## Computed formation energy, density of states near the Fermi level and Fermi velocity for crystals of space group P-6m2

Here we collect formation energy, density of states near the Fermi level and Fermi velocity of 10 crystals of space group P-6m2, each value calculated with LDA using GPAW.

```
crystal  formation energy (eV/atom)  DOS within 0.2 eV of the Fermi level (states/eV per atom)  mean Fermi velocity (×10⁵ m/s)
Cu2AgSn                        0.24                                                      0.351                           8.731
MoBC                           0.30                                                      0.461                           5.870
ZnSiN2                         0.10                                                      0.265                           5.340
BaPdAs                        -0.94                                                      0.650                           4.306
VRuGe                         -0.26                                                      0.727                           4.061
CrBC                           0.17                                                      0.705                           3.600
TaNbP2                        -1.08                                                      0.185                           3.488
MnZnO2                        -1.32                                                      0.279                           3.125
BaAgAs                        -0.79                                                      0.230                           2.014
ZnFeO2                        -1.22                                                      0.687                           1.806
```

The Fermi velocity and the formation energy tend to rise together here: a higher Fermi velocity usually comes with a higher formation energy. Compare BaPdAs with CrBC: the Fermi velocity of BaPdAs is higher (4.306 ×10⁵ m/s against 3.600 ×10⁵ m/s), and still its formation energy is lower, at -0.94 eV/atom against 0.17 eV/atom. MoBC has the highest formation energy in the table, at 0.30 eV/atom, and MnZnO2 the lowest, at -1.32 eV/atom.